For 12 crystals that contain gallium, the maximum atomic spin moment, formation energy and volume per atom were calculated with PBE+U using VASP 6.6.1. The results are given in the table below. The mean atomic mass in the table was obtained from the chemical formula and was not a result of the calculations.

```
crystal     structure  max. spin moment of an atom (μB)  formation energy (eV/atom)  mean atomic mass (u)  volume per atom (Å³)
MgGaCoO4         Imma                               0.0                      -2.188                  31.0                 10.25
NaMn2Ga3O8       Pmna                               4.0                      -1.991                  33.6                 11.23
Mn2Ga2O5         Ima2                               4.6                      -2.072                  36.6                 11.40
NaGaFeF6         P321                               3.8                      -2.864                  29.2                 12.81
Sr3CrGa2O8       P2_1                               2.1                      -2.656                  41.6                 13.06
Na2GaCoF7        Imma                               2.8                      -2.844                  28.0                 13.12
Ba3GaNiO6        R-3c                               1.5                      -2.370                  57.9                 15.07
Ba2VGa3O8        P2_1                               1.9                      -2.615                  47.3                 16.63
GdGa7Ir3         R-3c                               6.9                      -0.519                 111.1                 17.48
Eu2MnGa8       P4/mmm                               6.7                      -0.256                  83.3                 20.36
Gd2GaCu2         Cmce                               7.0                      -0.338                 102.3                 20.60
Gd3GaSb3         Cmce                               7.0                      -0.740                 129.5                 29.02
```

Crystals with a higher formation energy generally had a larger maximum atomic spin moment, although the trend was not strict. An exception was MgGaCoO4, whose formation energy of -2.188 eV/atom exceeded the -2.864 eV/atom of NaGaFeF6, while its maximum atomic spin moment of 0.0 μB was smaller than the 3.8 μB of NaGaFeF6. A further exception was found for Ba3GaNiO6 and Na2GaCoF7. Although the formation energy of Ba3GaNiO6 was higher (-2.370 eV/atom vs. -2.844 eV/atom), its maximum atomic spin moment of 1.5 μB was smaller than the 2.8 μB of Na2GaCoF7. For the 3 crystals that contain gadolinium, the maximum atomic spin moment averaged 7.0 μB. The other crystals averaged 3.0 μB.

Not all of the crystals considered here are known to be accessible in practice, since some exist only on paper, and calculations of this kind do not settle the question.